Change in volume per atom and distance to the site's neighbours of point defects in crystals that contain silicon

This page collects change in volume per atom and distance to the site's neighbours for 9 point defects in crystals that contain silicon. All values come from PET-OMat-S calculations in UPET.

```json
[
  {"crystal": "Si5GeSnC5", "crystal structure": "R3", "defect": "B-doped, cell of 24 atoms", "change in volume (%)": -3.0, "mean distance to neighbours (Å)": 1.71},
  {"crystal": "CaIn2Si2", "crystal structure": "P4mm", "defect": "8.33% Mg", "change in volume (%)": -0.8, "mean distance to neighbours (Å)": 3.04},
  {"crystal": "Si3Ge", "crystal structure": "P-6m2", "defect": "4.17% P", "change in volume (%)": -0.3, "mean distance to neighbours (Å)": 2.41},
  {"crystal": "Si4Ge3", "crystal structure": "Cm", "defect": "6.25% P", "change in volume (%)": -0.3, "mean distance to neighbours (Å)": 2.41},
  {"crystal": "WSi2", "crystal structure": "I4/mmm", "defect": "10% Ga, −0.5% biaxial strain in the (001) plane", "change in volume (%)": 1.0, "mean distance to neighbours (Å)": 2.65},
  {"crystal": "SiC", "crystal structure": "P3m1", "defect": "B-doped, cell of 40 atoms", "change in volume (%)": 1.2, "mean distance to neighbours (Å)": 1.94},
  {"crystal": "Si2N2O", "crystal structure": "Cmc2_1", "defect": "16.7% P", "change in volume (%)": 1.6, "mean distance to neighbours (Å)": 2.19},
  {"crystal": "Si", "crystal structure": "I4_1/amd", "defect": "2.08% In", "change in volume (%)": 2.0, "mean distance to neighbours (Å)": 2.82},
  {"crystal": "FeCo2Si", "crystal structure": "Heusler", "defect": "In-doped, cell of 32 atoms", "change in volume (%)": 2.6, "mean distance to neighbours (Å)": 2.57}
]
```

CaIn2Si2 with 8.33% Mg shows the largest distance to the site's neighbours in the table, at 3.04 Å, while B-doped Si5GeSnC5 has the smallest, at 1.71 Å. In this table, distance to the site's neighbours and change in volume per atom show no clear relation. Averaging the distance to the site's neighbours gives 2.18 Å over the 3 crystals that contain germanium and 2.54 Å over the others.